**Calculated net spin moments per atom for crystals of space group R-3**

For 9 crystals of space group R-3, the net spin moments per atom were calculated with PBE+U. The calculations were done in GPAW. The table shows the results. These calculations start from structures that had already been relaxed with PBE. Unlike the other values, the mean atomic mass is not a result of the calculations. It is taken from the formula.

\begin{tabular}{lrr}
\hline
crystal & net moment per atom (μB) & mean atomic mass (u) \\
\hline
CdFe2Sb2P6O24 & 0.29 & 29.6 \\
FeCo3S8 & 0.42 & 40.8 \\
CdCo2Sb2P6O24 & 0.23 & 29.8 \\
FeCo3Te8 & 0.40 & 104.5 \\
TiCoO3 & 0.60 & 31.0 \\
VInB2O6 & 0.20 & 28.3 \\
Mn3TeO6 & 1.50 & 38.8 \\
LiMnPO4 & 0.71 & 22.4 \\
FeCo3Se8 & 0.41 & 72.0 \\
\hline
\end{tabular}

The largest net spin moment per atom in the table belongs to Mn3TeO6 (1.50 μB). The smallest net spin moment per atom belongs to VInB2O6 (0.20 μB). I could not find a clear trend between the mean atomic mass and the net spin moment per atom in this table. The crystals FeCo3S8 0.42 μB, FeCo3Se8 0.41 μB, FeCo3Te8 0.40 μB differ in only one element. This element moves down the group, and the net spin moment per atom decreases each time.